Net spin moment per atom, density of states near the Fermi level and degree of spin polarisation near the Fermi level of crystals of space group R3

VASP 6.6.1 calculations at the r2SCAN level were carried out for 13 crystals of space group R3, and the resulting net spin moment per atom, density of states near the Fermi level and degree of spin polarisation near the Fermi level are tabulated below. The calculations were performed on structures previously relaxed at the PBEsol level. The mean atomic mass given in the table is derived from the formula, not from the calculations.

| crystal | net moment per atom (μB) | mean atomic mass (u) | DOS within 0.2 eV of the Fermi level (states/eV per atom) | degree of spin polarisation (%) |
|---|---|---|---|---|
| AlCo4Ge3 | 0.380 | 60.08 | 0.3 | 2.22 |
| LaFeRu2O6 | 0.493 | 49.29 | 1.0 | 2.50 |
| Mn3MoGe4 | 1.000 | 68.91 | 0.5 | 4.43 |
| GaCo4Ge3 | 0.383 | 65.42 | 0.3 | 18.72 |
| MnRu3Ge4 | 0.497 | 81.08 | 0.5 | 23.64 |
| InCo4Ge3 | 0.380 | 71.06 | 0.2 | 51.24 |
| Fe3Co3Pd | 2.008 | 64.39 | 0.7 | 63.85 |
| Co3RuSi4 | 0.141 | 48.78 | 0.4 | 64.24 |
| Li2IrMoO6 | 0.100 | 39.80 | 0.4 | 94.40 |
| LaFe2RuO6 | 0.100 | 44.77 | 0.4 | 99.51 |
| Ti3InO6 | 0.300 | 35.44 | 0.4 | 99.62 |
| TiAl3O6 | 0.100 | 22.48 | 0.4 | 100.00 |
| Fe2BiSbO6 | 0.600 | 53.84 | 0.4 | 100.00 |

The series AlCo4Ge3 0.380 μB, GaCo4Ge3 0.383 μB, InCo4Ge3 0.380 μB differs only in one element, taken successively further down its group. No steady trend in the net spin moment per atom is seen. Where the net spin moment per atom is larger, the mean atomic mass is, as a rule, higher too. An exception is formed by Fe2BiSbO6 and InCo4Ge3: the net spin moment per atom of Fe2BiSbO6 (0.600 μB) is larger than that of InCo4Ge3 (0.380 μB), yet its mean atomic mass (53.84 u) is lower than that of InCo4Ge3 (71.06 u). Although LaFeRu2O6 and MnRu3Ge4 have almost equal net spin moments per atom, 0.493 μB and 0.497 μB, their mean atomic masses are clearly different, at 49.29 u and 81.08 u.